Crystals of space group P-31m, with calculated maximum atomic spin moments

Calculated data: maximum atomic spin moments of 7 crystals of space group P-31m. Method: r2SCAN. Program: VASP. The calculations use structures relaxed beforehand with PBE+U. Mean atomic mass comes from the formula alone, not from the calculations.

```json
[
  {"crystal": "K2Mn2Si2O7", "mean atomic mass (u)": 27.40, "max. spin moment of an atom (μB)": 4.5},
  {"crystal": "K2Ni2Si2O7", "mean atomic mass (u)": 27.98, "max. spin moment of an atom (μB)": 1.7},
  {"crystal": "LiCr2IO6", "mean atomic mass (u)": 33.38, "max. spin moment of an atom (μB)": 2.8},
  {"crystal": "Na3Mn2Ag2O6", "mean atomic mass (u)": 37.74, "max. spin moment of an atom (μB)": 3.5},
  {"crystal": "Na2Mn2Ag3O6", "mean atomic mass (u)": 44.27, "max. spin moment of an atom (μB)": 3.6},
  {"crystal": "Cs2Ni4O7", "mean atomic mass (u)": 47.12, "max. spin moment of an atom (μB)": 1.8},
  {"crystal": "Cs2Cr2In2O7", "mean atomic mass (u)": 54.73, "max. spin moment of an atom (μB)": 2.9}
]
```

There is no clear link between mean atomic mass and maximum atomic spin moment here. Not every crystal here is known to be makeable. Some are only hypothetical.